Below are the density and volume per atom of 17 crystals that contain oxygen. They come from r2SCAN+D3(BJ) calculations in the unnamed code. Mean atomic masses are taken from the formula alone.

```
crystal,density (g/cm³),volume per atom (Å³),mean atomic mass (u)
Zr3O2 (R-3c),7.14,14.2,61
Au2SO4 (Fddd),7.24,16.1,70
BaBiClO2 (Cmcm),6.35,21.6,83
H2C10SO2F4 (P-1),1.98,11.6,14
KHf2BiO6 (C2/m),6.49,17.9,70
KTaO3 (cubic perovskite),7.05,12.6,54
GeSn3O8 (Cmmm),6.83,11.3,46
WSnO5 (I4mm),4.93,18.4,55
PH20C20S12O4F6 (P-1),1.93,11.7,14
AgCNO (Pm),4.53,13.7,37
Ga2O3 (Pbcn),6.69,9.3,37
HfSn3O8 (Cmmm),7.55,12.2,55
La4Ti3O12 (R-3),6.39,12.2,47
Sc2O3 (C2/m),3.85,11.9,28
Sb2O3 (P-3m1),6.94,13.9,58
BaSrTi2O6 (P4/mmm),5.66,12.2,42
In2Ge2O7 (C2/m),5.71,12.9,44
```

The largest volume per atom in the table belongs to BaBiClO2 (21.6 Å³). The smallest volume per atom belongs to Ga2O3 (9.3 Å³). A trend links the two properties. When the mean atomic mass is higher, the volume per atom is usually larger as well.

Compare HfSn3O8 with AgCNO. The mean atomic mass of HfSn3O8 is higher, at 55 u against 37 u. But its volume per atom is smaller, at 12.2 Å³ against 13.7 Å³. KTaO3 and WSnO5 have nearly the same mean atomic mass, 54 u and 55 u. Their volumes per atom differ clearly: 12.6 Å³ and 18.4 Å³.

The results do not establish that all these crystals can be prepared. A number of them are known only in theory.